### Computed density, mean nearest-neighbour distance and formation energy for crystals of space group P3m1

With SevenNet-0 in SevenNet 0.13.0, the density, mean nearest-neighbour distance and formation energy were calculated for 10 crystals of space group P3m1, and the table collects the results. Unlike the other columns, the mean atomic mass is fixed by the formula alone.

| crystal | density (g/cm³) | mean nearest-neighbour distance (Å) | mean atomic mass (u) | formation energy (eV/atom) |
|---|---|---|---|---|
| Si3Ge2C | 3.89 | 2.153 | 40.3 | 0.2576 |
| AlGaIn2N4 | 5.86 | 2.007 | 47.8 | -0.3716 |
| MgCd2S3 | 3.80 | 2.519 | 57.6 | -0.8924 |
| AuBO2 | 9.64 | 1.653 | 59.9 | -0.9896 |
| Zn5PbS6 | 4.56 | 2.394 | 60.5 | -0.7233 |
| ZrHf2SiC4 | 7.53 | 2.056 | 65.5 | -0.2433 |
| Ga3CoCu | 7.61 | 2.431 | 66.3 | -0.2203 |
| ZnCd2HgO4 | 7.14 | 2.146 | 69.3 | -0.8976 |
| Nb2Cu3Ag | 8.65 | 2.699 | 80.7 | 0.2166 |
| In2Au3Pd3Sn | 11.73 | 2.748 | 139.8 | -0.2253 |

The density ranges from 3.80 g/cm³ for MgCd2S3 to 11.73 g/cm³ for In2Au3Pd3Sn. The density and the mean atomic mass tend to increase together across the table.

A counterexample is AuBO2, whose density of 9.64 g/cm³ is higher than the 7.14 g/cm³ of ZnCd2HgO4, while its mean atomic mass, 59.9 u, is lower than the 69.3 u found for ZnCd2HgO4. ZnCd2HgO4 is less dense than AuBO2 despite its heavier atoms, because they take up more room: 16.1 Å³ per atom against 10.3 Å³. As density is mean atomic mass over volume per atom, this accounts for the difference.